This table gives surface energy and mean nearest-neighbour distance for 20 films that contain indium. They were computed in UPET 0.3.1 at the PET-OMAD-S level.

```
crystal           crystal structure    film  surface energy (J/m²)  mean nearest-neighbour distance (Å)
KGa2In2(100)                 I4/mmm  11.5 Å                  0.490                                2.843
In2Se3(0001)                   R-3c  12.6 Å                  0.071                                2.698
In2SbAs(110)                  I-42d   6.7 Å                  0.481                                2.677
In3SbAs2(100)                 I-4m2   6.6 Å                  0.498                                2.671
In5Sb2As3(100)                I-4m2   4.4 Å                  0.418                                2.657
In5Sb2P3(100)                  Imm2   6.5 Å                  0.558                                2.593
GaIn4As5(11-20)                 R3m   6.4 Å                  0.549                                2.575
In3AsP2(11-20)                 P3m1   6.4 Å                  0.657                                2.546
AlInCu(110)            half-Heusler   4.3 Å                  0.987                                2.543
In2AsP(11-20)                   R3m   4.2 Å                  0.515                                2.537
InP(110)                zinc blende   6.3 Å                  0.730                                2.525
Al2Ga2InAs5(010)               Imm2   8.1 Å                  0.655                                2.463
Ga2InAs3(010)                Cmc2_1  10.6 Å                  0.529                                2.459
AlIn2Sb2N(100)                I-4m2   8.2 Å                  0.427                                2.401
Al2GaIn2P5(010)                  Cm   8.0 Å                  0.826                                2.376
YScIn2N4(010)                  C2/m   5.0 Å                  2.147                                2.208
InN(11-20)                 wurtzite   7.2 Å                  1.412                                2.098
Sc2AlInN4(010)                 C2/m   7.9 Å                  2.286                                2.051
ScGaInN3(100)                P2_1/m   5.6 Å                  2.434                                2.031
AlGaInN3(11-20)                P3m1   8.2 Å                  1.591                                1.912
```

The largest mean nearest-neighbour distance in the table belongs to KGa2In2(100), at 2.843 Å, and the smallest to AlGaInN3(11-20), at 1.912 Å. Crystals with a larger mean nearest-neighbour distance mostly have a lower surface energy. Compare In5Sb2P3(100) and AlIn2Sb2N(100): the mean nearest-neighbour distance is 2.593 Å for In5Sb2P3(100) and 2.401 Å for AlIn2Sb2N(100), while the surface energy is 0.558 J/m² and 0.427 J/m². So the crystal with the larger mean nearest-neighbour distance here has the higher surface energy.